Here are the change in volume per atom and substitution energy of 6 silicon-doped crystals that contain ruthenium, as obtained from PBEsol calculations with the unnamed plane-wave code.

```
crystal      crystal structure                      defect  change in volume (%)  substitution energy (eV)
ThRu2Ge2                I4/mmm  Si-doped, cell of 25 atoms                -0.545                     -0.66
AlRu                 CsCl type  Si-doped, cell of 32 atoms                -0.544                     -0.63
Al7AgPt5Ru2                 Cm  Si-doped, cell of 45 atoms                -0.378                     -0.07
Al2CuRu                 P4/mmm  Si-doped, cell of 32 atoms                -0.523                      0.17
NbAlRu2                Heusler  Si-doped, cell of 32 atoms                -0.530                      0.19
RuO2                  P4_2/mnm  Si-doped, cell of 24 atoms                 4.955                      4.78
```

There is a tendency for the change in volume per atom to be larger where the substitution energy is higher. Si-doped NbAlRu2 and Si-doped Al7AgPt5Ru2 go against this: the substitution energy of Si-doped NbAlRu2 is higher (0.19 eV against -0.07 eV), yet its change in volume per atom is smaller (-0.530 % against -0.378 %).

All defects here are neutral. Their energies refer to atoms exchanged with the pure elements.